# Calculated formation energy, density and mean nearest-neighbour distance for crystals of three elements

For 17 crystals of three elements, formation energy, density and mean nearest-neighbour distance were calculated with MACE-MPA-0, using MACE. The table gives the results. No calculation went into the mean atomic mass. It is taken from the formula.

```
crystal             mean atomic mass (u)  formation energy (eV/atom)  density (g/cm³)  mean nearest-neighbour distance (Å)
GaAuTe2 (C2/m)                       130                     −0.1547              8.6                                 2.91
MnCoPt2 (Pmmm)                       126                     −0.2416             14.8                                 2.68
Ga2AgAu (Heusler)                    111                     −0.0370             10.2                                 2.87
Hf5Si4N (R-3m)                       102                     −0.7105              9.8                                 2.55
NiCu2Pt (F-43m)                       95                     −0.0169             12.3                                 2.56
Ca2MgTe3 (Cc)                         81                     −1.2357              3.3                                 2.91
CsRe2O6 (Fd-3m)                       67                     −1.8362              7.2                                 2.08
VW2Si6 (C2/m)                         65                     −0.3961              8.1                                 2.55
ZrSiGe (F222)                         64                     −0.5200              6.2                                 2.71
TiTaB2 (R-3m)                         63                     −0.5339              8.8                                 2.27
Zr3AlC2 (P6_3/mmc)                    54                     −0.7627              5.6                                 2.42
NaInO (P4_222)                        51                     −0.8211              3.9                                 2.22
Cu2GeS3 (Cm)                          49                     −0.2693              4.4                                 2.25
Ga3AlN4 (Pm-3m)                       37                     −0.3096              6.5                                 2.11
Y2Ti2O7 (Fd-3m)                       35                     −3.4818              4.8                                 2.04
Ca2GeO4 (P-3m1)                       31                     −2.5591              3.6                                 1.90
MgAl2O4 (Pnma)                        20                     −2.9847              3.6                                 1.87
```

The table shows a tendency: a higher mean atomic mass goes mostly with a higher density. The tendency does not always hold. For Ca2MgTe3, the mean atomic mass is higher than for Ga3AlN4 (81 u against 37 u), and still its density is lower (3.3 g/cm³ against 6.5 g/cm³). More room per atom explains why Ca2MgTe3 falls below Ga3AlN4 in density. The volume per atom is 41.3 Å³ for Ca2MgTe3 and 9.4 Å³ for Ga3AlN4. With density equal to mean atomic mass over volume per atom, this outweighs the heavier atoms of Ca2MgTe3. Mean density: 4.6 g/cm³ for the 5 crystals that contain oxygen, 8.2 g/cm³ for the others. The density ranges from 3.3 g/cm³ for Ca2MgTe3 to 14.8 g/cm³ for MnCoPt2.